For 15 crystals of space group Pmmm that contain oxygen, I ran r2SCAN calculations in the unnamed code and collected the lattice parameter a, density and formation energy in the table below. The mean atomic mass is given by the composition, so it does not come out of the calculations.

| crystal | a (Å) | density (g/cm³) | formation energy (eV/atom) | mean atomic mass (u) |
|---|---|---|---|---|
| BaSrZrHfO6 | 4.16 | 6.80 | -3.6020 | 59 |
| Na3InO2 | 3.37 | 3.51 | -1.0275 | 36 |
| ZrHfSiGeO8 | 3.02 | 6.38 | -2.8048 | 42 |
| SrCaHfSnO6 | 4.08 | 6.42 | -2.9804 | 52 |
| Mg3ZnO4 | 2.99 | 4.47 | -2.6140 | 25 |
| ZrHfTi2O8 | 3.11 | 5.88 | -3.4600 | 41 |
| BaSrZrNbO6 | 4.12 | 5.98 | -3.3128 | 51 |
| ZnCd3O4 | 3.23 | 7.91 | -1.2758 | 58 |
| BaSrTiNbO6 | 4.02 | 5.93 | -3.2801 | 46 |
| BaCaTiRuO6 | 3.86 | 5.80 | -2.6777 | 42 |
| MgZnCd2O4 | 3.20 | 6.79 | -1.6192 | 47 |
| ZrHf2SiO8 | 3.11 | 7.25 | -3.3191 | 50 |
| Ti2GeSnO8 | 2.99 | 5.43 | -2.5406 | 35 |
| Ba2YCu3O7 | 3.81 | 6.44 | -2.0546 | 51 |
| BaSrCuO3 | 3.67 | 5.88 | -2.2131 | 56 |

There is a tendency for the mean atomic mass to be higher where the lattice parameter a is larger. The trend breaks for BaSrTiNbO6 and ZnCd3O4. Although BaSrTiNbO6 has the larger lattice parameter a of the two (4.02 Å and 3.23 Å), its mean atomic mass is lower, at 46 u against 58 u. The comparison of Na3InO2 with ZrHf2SiO8 likewise goes against the trend. The lattice parameter a of Na3InO2 is larger (3.37 Å vs. 3.11 Å), yet the mean atomic mass of Na3InO2 is lower (36 u vs. 50 u). Compare ZrHfSiGeO8 and Mg3ZnO4: almost equal in lattice parameter a (3.02 Å vs. 2.99 Å), yet the mean atomic mass differs clearly (42 u vs. 25 u).